So far, 14 crystals that contain manganese have been calculated with LDA in CP2K 2026.2, and their maximum atomic spin moments are listed in the table. These results rest on structures relaxed earlier with PBE. As for the mean atomic mass, it is given by the formula rather than computed.

```json
[
  {"crystal": "MnZnS2 (P3m1)", "mean atomic mass (u)": 46.1, "max. spin moment of an atom (μB)": 4.8},
  {"crystal": "MnSnO3 (R-3)", "mean atomic mass (u)": 44.3, "max. spin moment of an atom (μB)": 4.7},
  {"crystal": "MnGa2Se4 (I-42m)", "mean atomic mass (u)": 72.9, "max. spin moment of an atom (μB)": 4.6},
  {"crystal": "MnZnTe2 (Cm)", "mean atomic mass (u)": 93.9, "max. spin moment of an atom (μB)": 4.6},
  {"crystal": "CaMnBi2 (P4/nmm)", "mean atomic mass (u)": 128.2, "max. spin moment of an atom (μB)": 4.2},
  {"crystal": "MnIn2FeO6 (P-6m2)", "mean atomic mass (u)": 43.6, "max. spin moment of an atom (μB)": 4.1},
  {"crystal": "MnHO2 (Pnma)", "mean atomic mass (u)": 22.0, "max. spin moment of an atom (μB)": 3.6},
  {"crystal": "MnIn2Ni (P4/mmm)", "mean atomic mass (u)": 85.8, "max. spin moment of an atom (μB)": 3.5},
  {"crystal": "MnFe2Ni3 (Pmma)", "mean atomic mass (u)": 57.1, "max. spin moment of an atom (μB)": 3.2},
  {"crystal": "Mn3SnAs (R-3m)", "mean atomic mass (u)": 71.7, "max. spin moment of an atom (μB)": 3.2},
  {"crystal": "Mn2Al4NiAg (Pmmm)", "mean atomic mass (u)": 48.0, "max. spin moment of an atom (μB)": 2.5},
  {"crystal": "Mn3Fe3Sn2 (P-6m2)", "mean atomic mass (u)": 71.2, "max. spin moment of an atom (μB)": 2.5},
  {"crystal": "MnFe6Co (I4/mmm)", "mean atomic mass (u)": 56.1, "max. spin moment of an atom (μB)": 2.4},
  {"crystal": "Mn4Al11 (P-1)", "mean atomic mass (u)": 34.4, "max. spin moment of an atom (μB)": 0.9}
]
```

Across these crystals, mean atomic mass does not follow maximum atomic spin moment in any obvious way. Ranked by maximum atomic spin moment, MnZnS2 stands at the top with 4.8 μB and Mn4Al11 at the bottom with 0.9 μB.